Change in volume per atom and substitution energy of tellurium-doped crystals

The table below lists 9 tellurium-doped crystals with their change in volume per atom and substitution energy. All values were calculated with PET-MAD-S 1.6 in UPET 0.3.1.

| crystal | crystal structure | defect | change in volume (%) | substitution energy (eV) |
|---|---|---|---|---|
| Al3As2P | Imm2 | Te-doped, cell of 30 atoms | 1.8 | 0.3 |
| GaSb | zinc blende | Te-doped, cell of 32 atoms | 3.4 | 2.5 |
| Ga2InAs3 | Cm | Te-doped, +0.8% biaxial strain in the (10-10) plane, cell of 24 atoms | 1.7 | 0.2 |
| B2PN | P3m1 | Te-doped, cell of 48 atoms | 3.0 | 5.0 |
| ZnS | R3m | Te-doped, cell of 30 atoms | 2.7 | 1.3 |
| AlGaSbAs | R3m | Te-doped, cell of 28 atoms | 0.5 | -0.2 |
| SrAg4SbAs | R3m | Te-doped, cell of 28 atoms | 1.9 | -0.4 |
| Y2Pt2BiSb | R3m | Te-doped, cell of 24 atoms | 0.5 | 0.1 |
| Nb4CoP | P4/mcc | Te-doped, cell of 24 atoms | 3.3 | 3.0 |

- Crystals with a higher substitution energy mostly have a larger change in volume per atom as well.
- An exception: Te-doped Ga2InAs3 has a substitution energy of 0.2 eV and Te-doped SrAg4SbAs one of -0.4 eV, so the substitution energy of Te-doped Ga2InAs3 is higher. Even so, the change in volume per atom of Te-doped Ga2InAs3 (1.7 %) is smaller than that of Te-doped SrAg4SbAs (1.9 %).
- Averaged over the 4 crystals that contain arsenic, the change in volume per atom is 1.5 %. For the remaining crystals the mean is 2.6 %.

The defects are neutral, and their energies are given for atoms exchanged with the pure elements.